## Crystals of the NiAs type and their lattice parameter c and volume per atom

So what's in the table: 16 crystals of the NiAs type, with lattice parameter c and volume per atom for each, worked out using SevenNet-l3i5 in SevenNet 0.13.0.

| crystal | c (Å) | volume per atom (Å³) |
|---|---|---|
| GeSn | 6.983 | 25.088 |
| ZrTe | 7.952 | 24.179 |
| NiBi | 5.265 | 19.759 |
| MnSe | 5.956 | 19.175 |
| NiTe | 5.271 | 18.487 |
| FeTe | 5.053 | 18.479 |
| NiSb | 5.128 | 17.515 |
| PdSi | 5.624 | 16.029 |
| NiSe | 5.206 | 15.396 |
| MoP | 6.536 | 14.458 |
| NiAs | 5.032 | 14.455 |
| CoSi | 5.042 | 12.639 |
| FeSi | 7.004 | 11.236 |
| NiCu | 8.268 | 11.225 |
| WN | 5.921 | 10.146 |
| TiO | 5.557 | 9.822 |

The range of lattice parameter c runs from 5.032 Å for NiAs up to 8.268 Å for NiCu. If you try to line up lattice parameter c against volume per atom here, no pattern really shows up. PdSi and TiO have nearly the same lattice parameter c, 5.624 Å and 5.557 Å, but their volume per atom differs clearly: 16.029 Å³ against 9.822 Å³.